# Comparing formation energy, transverse speed of sound and bulk modulus among crystals of space group Ama2

For 17 crystals of space group Ama2, we collect here the formation energy, transverse speed of sound and bulk modulus as calculated with PET-OMat-S using UPET.

<table>
<tr><th>crystal</th><th>formation energy (eV/atom)</th><th>transverse speed of sound (km/s)</th><th>bulk modulus (GPa)</th></tr>
<tr><td>Hf3TaSiGe</td><td>-0.618</td><td>2.8</td><td>148</td></tr>
<tr><td>TiZnCu2Se2S2</td><td>-0.608</td><td>1.9</td><td>63</td></tr>
<tr><td>MgZnCd2Te4</td><td>-0.559</td><td>1.7</td><td>36</td></tr>
<tr><td>In2CuAgSe4</td><td>-0.393</td><td>1.7</td><td>47</td></tr>
<tr><td>Al2Ga2SbAs2P</td><td>-0.338</td><td>3.0</td><td>61</td></tr>
<tr><td>CdAg2SnSe4</td><td>-0.283</td><td>1.3</td><td>40</td></tr>
<tr><td>GaInAg2Te4</td><td>-0.253</td><td>1.4</td><td>36</td></tr>
<tr><td>CdAg2SnTe2Se2</td><td>-0.229</td><td>1.2</td><td>36</td></tr>
<tr><td>Nb2MnGe</td><td>-0.194</td><td>3.0</td><td>174</td></tr>
<tr><td>LaZnCo2Ni2</td><td>-0.180</td><td>2.4</td><td>117</td></tr>
<tr><td>CuAgHgGeS4</td><td>-0.169</td><td>1.7</td><td>53</td></tr>
<tr><td>Zn2GeSnAs4</td><td>-0.140</td><td>2.4</td><td>53</td></tr>
<tr><td>Ag2HgGeTe3Se</td><td>-0.132</td><td>1.4</td><td>38</td></tr>
<tr><td>Ni2CuSn</td><td>-0.119</td><td>2.3</td><td>148</td></tr>
<tr><td>CdAg2SiTe4</td><td>-0.102</td><td>1.2</td><td>33</td></tr>
<tr><td>CuAgHgGeTe4</td><td>-0.083</td><td>1.3</td><td>40</td></tr>
<tr><td>TaW2Mo</td><td>0.080</td><td>2.5</td><td>246</td></tr>
</table>

There is a general trend for the bulk modulus to be higher where the transverse speed of sound is higher. MgZnCd2Te4 does not fit this tendency: its transverse speed of sound is higher than that of CdAg2SnSe4 (1.7 km/s against 1.3 km/s), yet its bulk modulus is lower (36 GPa against 40 GPa). We see a further exception when comparing Al2Ga2SbAs2P with Ni2CuSn. The transverse speed of sound is higher for Al2Ga2SbAs2P than for Ni2CuSn (3.0 km/s and 2.3 km/s), whereas the bulk modulus of Al2Ga2SbAs2P, 61 GPa, is lower than the 148 GPa of Ni2CuSn.